**Crystals that contain niobium, computed band gaps**

This table covers 15 crystals that contain niobium. The columns give band gaps, calculated with HSE03 in VASP. The structures used here come from a relaxation with PBE. That step came first. The mean atomic mass comes from the formula, not from the calculations.

| crystal | structure | band gap (eV) | mean atomic mass (u) |
|---|---|---|---|
| NaLiNb2Se6 | R3 | 0.885 | 69 |
| TaNbTe8 | P422 | 0.000 | 129 |
| NbO2 | P4_2/mnm | 0.000 | 42 |
| NaLiNb2S6 | R3 | 1.345 | 41 |
| TaNbO5 | Cm | 3.253 | 51 |
| Nb2ZnSe6 | P4_2/mnm | 0.000 | 81 |
| TaNbAl2N4O2 | P1 | 3.734 | 42 |
| NbCuO3 | R3c | 1.766 | 41 |
| SrNb2PbO6 | P4/mmm | 0.000 | 58 |
| NaLiNb2O6 | R3 | 4.379 | 31 |
| NbCuO3 | R-3 | 2.205 | 41 |
| Nb7WCN5 | Amm2 | 0.000 | 65 |
| YNbO4 | P-4m2 | 2.795 | 41 |
| LiNbO3 | R-3 | 5.173 | 30 |
| TaNb2VO8 | Cmmm | 0.000 | 45 |

Where the band gap is larger, the mean atomic mass is mostly lower. Compare TaNbO5 and NaLiNb2S6. For TaNbO5, the band gap is 3.253 eV, for NaLiNb2S6 it is 1.345 eV. So the band gap of TaNbO5 is larger. But the mean atomic mass of TaNbO5, 51 u, is higher than that of NaLiNb2S6, 41 u. The series NaLiNb2O6 4.379 eV, NaLiNb2S6 1.345 eV, NaLiNb2Se6 0.885 eV replaces one element by the next one down its group. The band gap decreases at each step. For the 10 crystals that contain oxygen, the band gap averages 2.330 eV. For the remaining crystals it averages 0.446 eV.